Computed surface energy and work function of selected films with (001) faces that contain lanthanum

Calculations with PBEsol in VASP 6.6.1 supplied the surface energy and work function shown below for 13 films with (001) faces that contain lanthanum.

```
crystal	crystal structure	film	surface energy (J/m²)	work function (eV)
LaTe(001)	rock salt	12.8 Å	0.46	3.034
LaBi(001)	rock salt	13.1 Å	0.54	3.796
LaSb(001)	rock salt	9.7 Å	0.58	3.702
LaS(001)	rock salt	17.4 Å	0.68	2.216
La(001)	fcc	20.4 Å	0.84	2.902
LaC2(001)	I4/mmm	9.8 Å	0.93	4.209
LaNiBN(001)	P4/nmm	7.4 Å	0.99	2.131
LaGa2(001)	Imma	4.2 Å	1.24	2.971
LaTiO3(001)	Pnma	5.5 Å	1.24	2.621
LaSi(001)	Pnma	9.0 Å	1.24	3.289
LaAl4Co(001)	Pmma	6.9 Å	1.30	3.229
LaNiSi2(001)	Cmcm	4.1 Å	1.55	3.712
LaMnSi2(001)	Cmcm	6.0 Å	1.55	3.620
```

The work function is largest for LaC2(001) and smallest for LaNiBN(001), the two values being 4.209 eV and 2.131 eV. Across the table, the work function does not follow the surface energy in any evident way.